## Crystals of space group C2 that contain oxygen: effective electron mass and lattice parameter c

This table holds calculated values for 8 crystals of space group C2 that contain oxygen. It gives their effective electron mass and lattice parameter c. PBEsol in SIESTA was used.

```
crystal        electron mass (mₑ)  c (Å)
MgSi2GeO7                   0.438  4.579
LuInSi2O7                   0.448  4.718
Li4Al3GaO8                  0.459  6.364
LaYSi2O7                    0.565  4.703
Ba2Zn3PbO6                  0.611  6.642
ZrHf2Si2SnO12               1.226  5.907
V2CdHgO7                    1.287  5.012
YScSi2O7                    1.820  4.669
```

The largest value of the effective electron mass is 1.820 mₑ, for YScSi2O7. The smallest is 0.438 mₑ, for MgSi2GeO7. Knowing the effective electron mass does not help to predict the lattice parameter c in this set.